# Table of surface energy and mean nearest-neighbour distance for films with (100) faces

This table gives surface energy and mean nearest-neighbour distance for 9 films with (100) faces. The values are not measured. They were calculated with SevenNet-0, using SevenNet 0.13.0.

```
crystal       crystal structure    film  surface energy (J/m²)  mean nearest-neighbour distance (Å)
TiO2(100)                  C2/m  17.6 Å                    0.7                                1.861
NbRuO4(100)                Cmmm   6.5 Å                    1.0                                1.896
MoO2(100)              P4_2/mnm  11.7 Å                    1.2                                2.000
CaRuO3(100)                Pnma  11.1 Å                    1.0                                2.035
ScInO3(100)                C2/m  17.5 Å                    0.8                                2.072
GaNi2Sb(100)             Pmn2_1   3.6 Å                    0.8                                2.395
AlCu(100)                  C2/m   4.0 Å                    1.1                                2.433
Al4CuPt(100)               I422   9.2 Å                    1.0                                2.524
HfWTe8(100)                P422   6.6 Å                    0.0                                2.853
```

In this table, the mean nearest-neighbour distance and the surface energy show no clear relation. The mean nearest-neighbour distance is largest for HfWTe8(100), at 2.853 Å, and smallest for TiO2(100), at 1.861 Å.